## Data: effective electron mass and maximum zone-centre phonon frequency without LO shift of crystals of four elements

Below are effective electron mass and maximum zone-centre phonon frequency without LO shift for 12 crystals of four elements. The values were computed with LDA, using VASP 6.6.1.

| crystal | structure | electron mass (mₑ) | max. phonon at Γ, no LO shift (cm⁻¹) |
|---|---|---|---|
| YZn3As2P | P-6m2 | 0.08 | 392.85 |
| CaZnSeS | P3m1 | 0.19 | 355.50 |
| CsKCdSe2 | P-4m2 | 0.27 | 156.46 |
| AlGa2InO6 | R3 | 0.27 | 683.25 |
| LaAl2BiO6 | R32 | 0.31 | 758.11 |
| Al3In2As3P2 | R3m | 0.35 | 432.38 |
| CaCdSi2O6 | C2/c | 0.42 | 1057.27 |
| Cs2LiYF6 | Fm-3m | 0.44 | 466.58 |
| CaMgSi2O6 | C2/c | 0.45 | 1062.95 |
| Ba2ZrTiO6 | P4/mmm | 0.56 | 726.81 |
| Ba2ZrTiO6 | Fm-3m | 0.56 | 792.37 |
| Li2HfMoO6 | R-3 | 0.65 | 884.16 |

Li2HfMoO6 has the largest effective electron mass in the table (0.65 mₑ), YZn3As2P the smallest (0.08 mₑ). Crystals with a higher maximum zone-centre phonon frequency without LO shift mostly have a larger effective electron mass as well.

CaCdSi2O6 and Ba2ZrTiO6 (P4/mmm) depart from this. The maximum zone-centre phonon frequency without LO shift of CaCdSi2O6 is higher (1057.27 cm⁻¹ against 726.81 cm⁻¹), but its effective electron mass is smaller (0.42 mₑ against 0.56 mₑ). Likewise, LaAl2BiO6 has a higher maximum zone-centre phonon frequency without LO shift than Cs2LiYF6 (758.11 cm⁻¹ against 466.58 cm⁻¹) and still a smaller effective electron mass (0.31 mₑ against 0.44 mₑ). Crystals that contain oxygen (7 of them) average 0.46 mₑ in effective electron mass. The remaining crystals average 0.27 mₑ.